**Table of electron affinity, minimum direct gap and ionisation energy: films with (010) faces**

Using GPAW and PBE, the electron affinity, minimum direct gap and ionisation energy were calculated for 10 films with (010) faces. The results are tabulated below.

| crystal | crystal structure | film | electron affinity (eV) | minimum direct gap (eV) | ionisation energy (eV) |
|---|---|---|---|---|---|
| ZrSiC2(010) | Pmc2_1 | 6.2 Å | 3.46 | 0.473 | 3.7 |
| Mg3Zn4Cd2O9(010) | – | 15 Å, Cd at the surface | 4.43 | 0.923 | 5.3 |
| SnPbTe2(010) | C2/m | 4.6 Å | 3.46 | 1.005 | 4.4 |
| TlAgSe(010) | Pnma | 7.0 Å | 3.63 | 1.114 | 4.7 |
| Al3SbAs2(010) | Imm2 | 18.8 Å | 4.24 | 1.135 | 4.9 |
| SiGe(010) | Cm | 4.0 Å, H-capped | 3.01 | 2.030 | 5.0 |
| CsPbI3(010) | Pnma | 7.3 Å | 3.40 | 2.832 | 6.2 |
| SiGeO4(010) | P2_1/c | 6.6 Å | 5.59 | 2.863 | 8.5 |
| ZrTiO4(010) | P2_12_12 | 10.3 Å | 3.78 | 2.932 | 6.7 |
| TiSiO4(010) | Pmn2_1 | 9.0 Å | 4.68 | 3.112 | 7.6 |

Among the crystals listed, TiSiO4(010) has the largest minimum direct gap, at 3.112 eV, while ZrSiC2(010) has the smallest, at 0.473 eV. Taken as a whole, the entries with a larger minimum direct gap also show a higher ionisation energy in most cases. A case that does not fit is the comparison of TlAgSe(010) (minimum direct gap 1.114 eV, ionisation energy 4.7 eV) with Mg3Zn4Cd2O9(010) (minimum direct gap 0.923 eV, ionisation energy 5.3 eV), where the larger minimum direct gap is accompanied by a lower ionisation energy. For CsPbI3(010) the minimum direct gap is 2.832 eV and the ionisation energy 6.2 eV. For SiGeO4(010) the values are 2.863 eV and 8.5 eV, so only the ionisation energy differs appreciably.